### Density and volume per atom of crystals that contain sulfur from calculation

We calculated the density and volume per atom of 12 crystals that contain sulfur using rev-vdW-DF2 as implemented in VASP 6.6.1, and the results are collected in the following table. The mean atomic mass given in the table follows from the composition alone and does not depend on the calculations.

```
crystal      structure  mean atomic mass (u)  density (g/cm³)  volume per atom (Å³)
SnPb7Se6S2          Pm                   132              7.7                 28.53
Pt4TeSe4S3          Pm                   110              8.5                 21.48
SnPbSeS             Pm                   109              6.7                 26.96
Mo4Te6SeS         P3m1                   105              7.4                 23.67
Sn2Sb4Te5S3         Pm                   104              5.8                 29.77
WPbSe2S2          P2/m                   102              7.4                 23.02
ReMoSe3S          P3m1                    92              7.9                 19.37
WMo3Se7S          P3m1                    88              7.2                 20.18
PtReS4            C2/m                    85              7.8                 18.09
WS2           P6_3/mmc                    83              7.6                 17.98
CrWSe2S2          P3m1                    76              6.9                 18.36
TiTeS             P3m1                    69              5.1                 22.65
```

A higher mean atomic mass is mostly found in crystals whose volume per atom is also larger. This trend does not hold for every pair, however. Of Sn2Sb4Te5S3 and Pt4TeSe4S3, Sn2Sb4Te5S3 has the larger volume per atom (29.77 Å³ against 21.48 Å³), yet its mean atomic mass (104 u) is lower than that of Pt4TeSe4S3 (110 u).

Another case of this kind is TiTeS, whose volume per atom of 22.65 Å³ exceeds the 19.37 Å³ of ReMoSe3S, yet whose mean atomic mass of 69 u is lower than the corresponding 92 u. WPbSe2S2 and TiTeS are almost equal in volume per atom, at 23.02 Å³ and 22.65 Å³, but their mean atomic masses of 102 u and 69 u are clearly distinct. Of all entries, Sn2Sb4Te5S3 shows the largest volume per atom, 29.77 Å³, and WS2 the smallest, 17.98 Å³. The 3 crystals that contain tin have a mean volume per atom of 28.42 Å³, while the remaining ones average 20.53 Å³.